Sulfur-doped crystals: calculated maximum gap near the Fermi level and substitution energy

I ran HSE06 calculations in the unnamed code for 21 sulfur-doped crystals, and the table gives the maximum gap near the Fermi level and substitution energy that came out of them.

```
crystal     crystal structure                     defect  max. gap near the Fermi level (eV)  substitution energy (eV)
BeTe              zinc blende  S-doped, cell of 54 atoms                                 2.7                    -0.745
CuBSe2                  I-42d  S-doped, cell of 32 atoms                                 2.4                    -0.370
CdTe                 wurtzite  S-doped, cell of 36 atoms                                 1.5                    -0.150
GeSe2                   I-42d  S-doped, cell of 48 atoms                                 2.7                    -0.075
PbSe2                  I4/mcm  S-doped, cell of 24 atoms                                 0.3                     0.119
In3AgP2Te2              P-4m2  S-doped, cell of 32 atoms                                 0.4                     0.339
InAgSe2O8                C2/m  S-doped, cell of 48 atoms                                 3.0                     1.495
SrBi2O6                 P-31m  S-doped, cell of 27 atoms                                 2.0                     1.945
InCuO2                   R-3m  S-doped, cell of 28 atoms                                 1.7                     2.246
KZn2BBr2O3                R32  S-doped, cell of 36 atoms                                 4.8                     2.905
BiVO4                I4_1/amd  S-doped, cell of 36 atoms                                 3.6                     2.945
Li7TaO6                    R3  S-doped, cell of 56 atoms                                 5.1                     3.214
LaVO4                  P2_1/c  S-doped, cell of 24 atoms                                 4.1                     3.340
BaTiO3                   Amm2  S-doped, cell of 40 atoms                                 3.5                     3.842
ZnGeO3                   Pnma  S-doped, cell of 40 atoms                                 3.2                     3.874
LiTaO3                    R3c  S-doped, cell of 40 atoms                                 3.6                     4.441
YGaO3                    Pnma  S-doped, cell of 40 atoms                                 4.9                     4.509
Ca2Ta2O7                Fd-3m  S-doped, cell of 44 atoms                                 3.2                     4.610
ZnAl2O4                spinel  S-doped, cell of 28 atoms                                 4.5                     4.795
SrSiO3       cubic perovskite  S-doped, cell of 40 atoms                                 4.0                     5.331
Ca2SiO4                I4/mmm  S-doped, cell of 35 atoms                                 5.3                     6.341
```

I find the largest maximum gap near the Fermi level for S-doped Ca2SiO4, 5.3 eV, and the smallest for S-doped PbSe2, 0.3 eV. As a tendency, the maximum gap near the Fermi level and the substitution energy rise together in this table. S-doped KZn2BBr2O3 and S-doped Ca2Ta2O7 go against this: with 4.8 eV against 3.2 eV, S-doped KZn2BBr2O3 has the larger maximum gap near the Fermi level, while its substitution energy (2.905 eV) is lower than that of S-doped Ca2Ta2O7 (4.610 eV). Averaged over the 15 crystals that contain oxygen, the maximum gap near the Fermi level is 3.8 eV, compared with 1.7 eV for the remaining crystals. The defect energies assume that atoms are exchanged with the pure elements, and the defects carry no charge.